For 6 crystals of space group P6_3/mmc, the lattice parameter a and band gap were calculated with PBE+D4 using VASP, and the results are given in the following table.

\begin{tabular}{lrr}
\hline
crystal & a (Å) & band gap (eV) \\
\hline
Li3N & 3.53 & 1.28 \\
GaS & 3.58 & 1.50 \\
GaSe & 3.76 & 0.85 \\
GaTe & 4.06 & 0.00 \\
YbC6 & 4.33 & 0.00 \\
Na2S & 4.63 & 1.77 \\
\hline
\end{tabular}

Across these crystals, the lattice parameter a varied without any evident pattern with respect to the band gap. Splitting the table gave a mean lattice parameter a of 3.80 Å for the 3 crystals that contain gallium and of 4.16 Å for the others. The lattice parameter a increased steadily along the series GaS 3.58 Å, GaSe 3.76 Å, GaTe 4.06 Å, in which a single element was replaced by the one below it in the same group.